## Calculated effective hole mass and transverse speed of sound of crystals of space group P-43m that contain carbon

Each row is one of 6 crystals of space group P-43m that contain carbon, and the columns give its effective hole mass and transverse speed of sound as calculated with r2SCAN using the unnamed plane-wave code.

```
crystal  hole mass (mₑ)  transverse speed of sound (km/s)
GeC7                0.3                             8.509
MgBe7C4             0.3                             7.631
SnC7                0.3                             6.236
Ge3C5               0.4                             5.843
SiSn3C4             0.5                             4.183
Si3SnC4             0.6                             5.960
```

Crystals with a larger effective hole mass mostly have a lower transverse speed of sound. Ge3C5 and Si3SnC4 break the rule: Si3SnC4 has a larger effective hole mass (0.6 mₑ against 0.4 mₑ) and still a higher transverse speed of sound (5.960 km/s against 5.843 km/s). Averaged over the 3 crystals that contain tin, the effective hole mass is 0.5 mₑ. The remaining crystals average 0.3 mₑ.